The table lists net spin moments per atom for 15 crystals of space group P4/mmm, calculated with PBEsol in Quantum ESPRESSO 7.5. Geometries come from an earlier relaxation with PBE. Unlike the other columns, the mean atomic mass is fixed by the formula alone.

```
crystal	net moment per atom (μB)	mean atomic mass (u)
BaTi3O6	0.174	37.69
Sr3Fe2CuO6	0.555	44.51
Ba2VNiO6	0.158	48.03
Ba2CrNiO6	0.155	48.13
FeNi	1.647	57.27
Fe2CoNi	1.595	57.33
Fe2CoRhN	1.432	57.51
MnFeNi6	1.242	57.87
Fe2CuPdN	1.107	59.13
CoRh	1.151	80.92
FePd	1.672	81.13
Co2NiPt	1.206	92.91
FePt	1.664	125.46
MnFePt6	1.114	160.16
YCoPb5	0.130	169.12
```

Here the net spin moment per atom gives no clear indication of the mean atomic mass. With almost equal net spin moments per atom, 1.647 μB for FeNi and 1.664 μB for FePt, the two crystals still differ clearly in mean atomic mass: 57.27 u against 125.46 u.